# Computed values of electron affinity and minimum direct gap, films that contain indium

This table holds the calculated electron affinity and minimum direct gap of 8 films that contain indium. The calculations were done in VASP 6.6.1 at the HSE06 level. For the geometry, we used structures that had already been relaxed with PBE.

| crystal | crystal structure | film | electron affinity (eV) | minimum direct gap (eV) |
|---|---|---|---|---|
| Ga2InSb3(010) | Imm2 | 20.2 Å | 3.98 | 0.841 |
| GaInSbAs(11-20) | R3m | 8.8 Å | 3.73 | 1.377 |
| ScInN2(110) | P4/mmm | 9.2 Å | 3.51 | 1.397 |
| GaInSb2(11-20) | P3m1 | 9.1 Å | 3.65 | 1.543 |
| AlGaInAs3(100) | Imm2 | 8.3 Å | 3.71 | 1.757 |
| In2SbP(11-20) | P3m1 | 4.4 Å | 3.38 | 2.274 |
| GaIn2SbP2(11-20) | P3m1 | 4.3 Å | 3.44 | 2.382 |
| GaInP2(11-20) | P3m1 | 8.1 Å | 3.45 | 2.434 |

The electron affinity and the minimum direct gap tend to move in opposite directions: where the electron affinity is larger, the minimum direct gap is usually smaller. AlGaInAs3(100) and ScInN2(110) go against this tendency. With an electron affinity of 3.71 eV, AlGaInAs3(100) is above ScInN2(110) (3.51 eV), while the minimum direct gap of AlGaInAs3(100), 1.757 eV, is larger than that of ScInN2(110), 1.397 eV. Compare GaInP2(11-20) with In2SbP(11-20) as well: with 3.45 eV against 3.38 eV, GaInP2(11-20) has the larger electron affinity, but with 2.434 eV against 2.274 eV, its minimum direct gap is larger.